Project table of crystals that contain manganese with formation energy, mean nearest-neighbour distance and density

Below are calculated formation energy, mean nearest-neighbour distance and density for 15 crystals that contain manganese. The method throughout is PET-OMat-S, and the code is UPET. We list the mean atomic mass for reference only, since it comes from the formula and not from the calculations.

\begin{tabular}{lrrrr}
\hline
crystal & formation energy (eV/atom) & mean atomic mass (u) & mean nearest-neighbour distance (Å) & density (g/cm³) \\
\hline
MnHg3 (P4/mmm) & 0.292 & 164.2 & 3.12 & 12.69 \\
VMnAg5 (Cm) & 0.238 & 92.2 & 2.86 & 8.96 \\
Mn2ZnAg (P4/mmm) & 0.176 & 70.8 & 2.71 & 7.77 \\
MnAlCoSn (F-43m) & 0.143 & 64.9 & 2.70 & 7.10 \\
Mn3In2Co3 (P-4m2) & 0.162 & 71.4 & 2.70 & 8.29 \\
TiMnSb (P6\_3/mmc) & -0.214 & 74.9 & 2.69 & 7.34 \\
MnFeRh2 (Heusler) & -0.105 & 79.2 & 2.63 & 9.43 \\
MnCrCoRh (P4/nmm) & 0.029 & 67.2 & 2.54 & 8.67 \\
ScVMnCo (P4mm) & -0.175 & 52.4 & 2.53 & 6.43 \\
MnS (R-3m) & -0.525 & 43.5 & 2.49 & 4.70 \\
MnCr2Co (P3m1) & 0.179 & 54.5 & 2.47 & 8.11 \\
MnNi2Si (Pm-3m) & -0.310 & 50.1 & 2.40 & 7.14 \\
Mn3NiAs (P4/mmm) & 0.595 & 59.7 & 2.39 & 5.65 \\
Mn2ZnS4 (spinel) & -0.627 & 43.4 & 2.33 & 4.27 \\
V3Mn3Ga2N2 (P-4m2) & -0.490 & 48.5 & 2.08 & 6.93 \\
\hline
\end{tabular}

On the whole, the mean atomic mass goes up as the formation energy goes up. Expect some exceptions. For MnCr2Co and TiMnSb the rule breaks down. The formation energy is 0.179 eV/atom for MnCr2Co and -0.214 eV/atom for TiMnSb, while the mean atomic mass is 54.5 u for MnCr2Co and 74.9 u for TiMnSb, so the mean atomic mass of MnCr2Co is lower. The highest formation energy belongs to Mn3NiAs, with 0.595 eV/atom, and the lowest formation energy to Mn2ZnS4, with -0.627 eV/atom.